# Table of densities of states near the Fermi level: crystals of four elements

This table holds calculated densities of states near the Fermi level for 10 crystals of four elements. The method is WC, and the program is Quantum ESPRESSO. The geometries come from an earlier relaxation with PBE. Unlike the other columns, mean atomic mass is taken from the formula rather than calculated.

```
crystal      structure  DOS within 0.2 eV of the Fermi level (states/eV per atom)  mean atomic mass (u)
Sr2ScVO6        P4/mmm                                                      0.109                  36.7
HfTi3WC5           R3m                                                      0.240                  56.6
Zr2HfTiSi4          Pm                                                      0.284                  65.1
Ta4NbVC4          C2/m                                                      0.374                  91.6
ZrHf2Ti2N5      I4/mmm                                                      0.379                  61.4
LiTiPbH6         F-43m                                                      0.412                  29.8
Sr2RuS2O2         Imm2                                                      0.449                  53.2
Hf2Ni2Si3Ge         Pm                                                      0.546                  78.9
Zr2TiVSi4         Pmmm                                                      0.551                  49.2
Al2NiPtRu         I4mm                                                      1.153                  81.8
```

The highest density of states near the Fermi level belongs to Al2NiPtRu (1.153 states/eV per atom), the lowest to Sr2ScVO6 (0.109 states/eV per atom). Sorting by density of states near the Fermi level leaves the mean atomic mass without a clear pattern. The density of states near the Fermi level of Hf2Ni2Si3Ge (0.546 states/eV per atom) is close to that of Zr2TiVSi4 (0.551 states/eV per atom). Their mean atomic masses, 78.9 u and 49.2 u, are not.